### Data: net spin moments per atom of crystals of 5 elements

Calculated net spin moments per atom of 11 crystals of 5 elements are given below. Method: PBE. Program: FLEUR. Structures: relaxed with PBEsol prior to these calculations. The mean atomic mass is not a calculated result. It follows from the formula.

| crystal | structure | mean atomic mass (u) | net moment per atom (μB) |
|---|---|---|---|
| Mn6ZnAgCN | P4mm | 53 | 1.1 |
| ZrHfCo2Ni2Si4 | C222 | 62 | 0.1 |
| VNi2Pd3SiGe2 | Pm | 73 | 0.2 |
| VNi2Pd3Si2Ge | Pm | 68 | 0.2 |
| Mn2FeCoNi2Pt2 | P4mm | 92 | 1.7 |
| SrCaHfRuO6 | I-4 | 50 | 0.2 |
| La2MnCoSiGe | Pmm2 | 82 | 0.1 |
| Mn4Al8Co2CuAu | Fmmm | 51 | 0.5 |
| In2Co3Cu3Ag3Pd | P3m1 | 86 | 0.4 |
| Mn2FeCoNi10Pd2 | I4/mmm | 64 | 1.2 |
| MnCrFe8Si2B4 | I4/m | 41 | 0.9 |

Mean net spin moment per atom: 1.3 μB for the 3 crystals that contain iron, 0.4 μB for the rest. Sorting by mean atomic mass gives no clear pattern in net spin moment per atom.